The following table gives change in volume per atom, substitution energy and distance to the site's neighbours for 16 point defects in crystals that contain carbon. The values were obtained with PET-OMat-S, as implemented in UPET.

```json
[
  {"crystal": "HfTiC2", "crystal structure": "Pmmn", "defect": "Mn-doped, cell of 32 atoms", "change in volume (%)": -1.0, "substitution energy (eV)": 2.898, "mean distance to neighbours (Å)": 2.189},
  {"crystal": "SiSnC2", "crystal structure": "P3m1", "defect": "Sb-doped, cell of 32 atoms", "change in volume (%)": 2.1, "substitution energy (eV)": 2.307, "mean distance to neighbours (Å)": 2.170},
  {"crystal": "HfTi3CN3", "crystal structure": "R3m", "defect": "Zr-doped, cell of 32 atoms", "change in volume (%)": 0.2, "substitution energy (eV)": 0.168, "mean distance to neighbours (Å)": 2.241},
  {"crystal": "Si2GeSnC2", "crystal structure": "P3m1", "defect": "N-doped, cell of 24 atoms", "change in volume (%)": -0.1, "substitution energy (eV)": -1.097, "mean distance to neighbours (Å)": 2.095},
  {"crystal": "W2C", "crystal structure": "P-31m", "defect": "B-doped, cell of 27 atoms", "change in volume (%)": 0.6, "substitution energy (eV)": -0.067, "mean distance to neighbours (Å)": 2.145},
  {"crystal": "TiSiC2", "crystal structure": "P3m1", "defect": "Fe-doped, cell of 48 atoms", "change in volume (%)": -0.1, "substitution energy (eV)": 2.289, "mean distance to neighbours (Å)": 1.906},
  {"crystal": "TiMoC2", "crystal structure": "R-3m", "defect": "Cl-doped, cell of 28 atoms", "change in volume (%)": 4.1, "substitution energy (eV)": 0.918, "mean distance to neighbours (Å)": 2.475},
  {"crystal": "GeSn6C5", "crystal structure": "P3m1", "defect": "P-doped, cell of 36 atoms", "change in volume (%)": -1.8, "substitution energy (eV)": -0.853, "mean distance to neighbours (Å)": 1.781},
  {"crystal": "Si4Ge2C", "crystal structure": "Cm", "defect": "Co-doped, cell of 28 atoms", "change in volume (%)": -2.3, "substitution energy (eV)": 1.008, "mean distance to neighbours (Å)": 1.895},
  {"crystal": "SnGeSiC", "crystal structure": "P3m1", "defect": "As-doped, cell of 36 atoms", "change in volume (%)": -0.8, "substitution energy (eV)": 1.319, "mean distance to neighbours (Å)": 2.116},
  {"crystal": "Ta2NbC3", "crystal structure": "Immm", "defect": "S-doped, cell of 30 atoms", "change in volume (%)": 3.1, "substitution energy (eV)": 0.825, "mean distance to neighbours (Å)": 2.482},
  {"crystal": "Zr4WC5", "crystal structure": "R-3m", "defect": "Ta-doped, cell of 40 atoms", "change in volume (%)": -0.5, "substitution energy (eV)": 0.481, "mean distance to neighbours (Å)": 2.263},
  {"crystal": "TiNbC2", "crystal structure": "R-3m", "defect": "B-doped, cell of 28 atoms", "change in volume (%)": 0.6, "substitution energy (eV)": 0.361, "mean distance to neighbours (Å)": 2.248},
  {"crystal": "Hf4C3N", "crystal structure": "Cmmm", "defect": "B-doped, cell of 32 atoms", "change in volume (%)": 1.1, "substitution energy (eV)": 3.086, "mean distance to neighbours (Å)": 2.344},
  {"crystal": "ZrTiCN", "crystal structure": "R3m", "defect": "B-doped, cell of 32 atoms", "change in volume (%)": 0.7, "substitution energy (eV)": 0.965, "mean distance to neighbours (Å)": 2.284},
  {"crystal": "Hf2TiC3", "crystal structure": "P-3m1", "defect": "Mn-doped, cell of 24 atoms", "change in volume (%)": -1.4, "substitution energy (eV)": 2.805, "mean distance to neighbours (Å)": 2.190}
]
```

Crystals with a larger change in volume per atom mostly have a larger distance to the site's neighbours as well. The tendency fails for Sb-doped SiSnC2 and Ta-doped Zr4WC5. Although Sb-doped SiSnC2 has the larger change in volume per atom, 2.1 % against −0.5 %, its distance to the site's neighbours of 2.170 Å is smaller than the 2.263 Å of Ta-doped Zr4WC5. A mean distance to the site's neighbours of 1.972 Å is found for the 4 crystals that contain germanium, against 2.245 Å for the remaining ones. S-doped Ta2NbC3 shows the largest distance to the site's neighbours in the table, 2.482 Å, while P-doped GeSn6C5 shows the smallest, 1.781 Å.